## Elastic constant C44 and shear modulus of crystals of three elements from calculation

Calculations with PET-OMat-S in UPET 0.3.1 supply the elastic constant C44 and shear modulus of 13 crystals of three elements, and the table collects the results.

\begin{tabular}{lrrr}
\hline
crystal & structure & C44 (GPa) & shear modulus (GPa) \\
\hline
TaNb4N5 & R-3m & 148.4 & 72.41 \\
ScInN2 & P4/mmm & 121.2 & 111.21 \\
Mn4Co3Ni & P4/mmm & 106.8 & 83.10 \\
Mg2MoB6 & P6/mmm & 88.6 & 141.72 \\
Sc2Ta2Al3 & P6/mmm & 69.8 & 79.31 \\
ZnBe6Ni & R-3m & 61.5 & 58.84 \\
Zr2RuC & P6\_3/mmc & 37.8 & 59.20 \\
NiCuTe2 & R-3m & 37.8 & 25.08 \\
Si2Ge7Sn & R3m & 35.5 & 39.91 \\
In2Ni2Cu & P3m1 & 26.1 & 29.87 \\
BaLi2Se2 & I4/mmm & 16.2 & 20.86 \\
NaHgBr2 & R-3m & 7.8 & 7.37 \\
TlGeI3 & cubic perovskite & 6.8 & 9.94 \\
\hline
\end{tabular}

Of all the crystals in the table, Mg2MoB6 has the highest shear modulus, at 141.72 GPa, whereas NaHgBr2 has the lowest shear modulus, at 7.37 GPa. On the whole, the elastic constant C44 and the shear modulus rise together: where the elastic constant C44 is higher, the shear modulus is mostly higher too, with some exceptions. A counterexample is provided by TaNb4N5, whose elastic constant C44 of 148.4 GPa is higher than the 88.6 GPa of Mg2MoB6, while its shear modulus (72.41 GPa) is nevertheless lower than the 141.72 GPa of Mg2MoB6.